## A table of distance to the site's neighbours and change in volume per atom for point defects in crystals that contain copper

The distance to the site's neighbours and change in volume per atom in this table came from PET-OMat-S calculations run in UPET 0.3.1, one for each of the 13 point defects in crystals that contain copper.

```
crystal   crystal structure                                                                defect  mean distance to neighbours (Å)  change in volume (%)
Al4NiCu                P3m1                                            Si-doped, cell of 24 atoms                            2.353                  −0.5
InCuO2             P6_3/mmc                                            Pd-doped, cell of 32 atoms                            2.011                   0.4
Cu3SbS4               I-42m                                            Si-doped, cell of 32 atoms                            2.180                  −2.8
Cu2Sb                P4/nmm                                            Fe-doped, cell of 24 atoms                            2.700                  −0.3
GaCuSeS                  Cc  Br-doped, +0.75% biaxial strain in the (001) plane, cell of 32 atoms                            2.719                   2.0
Cu2Se                  Cmcm                                                              12.5% As                            2.350                  −0.2
NiCuO4                 Imma                                            Sn-doped, cell of 24 atoms                            2.101                   5.8
BaCu2O2            I4_1/amd                                                                 25% H                            1.631                   1.0
CaCu2O3                Pmmn                                                               16.7% H                            1.619                  −2.8
Al2CuRu              P4/mmm                                            Si-doped, cell of 32 atoms                            2.535                  −0.3
Cu3AsSe4              I-42m                                                              6.67% Cd                            2.675                   2.1
Al2Cu             CdI2 type                                                                25% Zn                            2.754                  −1.7
Cu3Pt            Cu3Au type                                            Ga-doped, cell of 32 atoms                            2.650                   0.6
```

Put side by side, change in volume per atom and distance to the site's neighbours showed no clear relation for these crystals.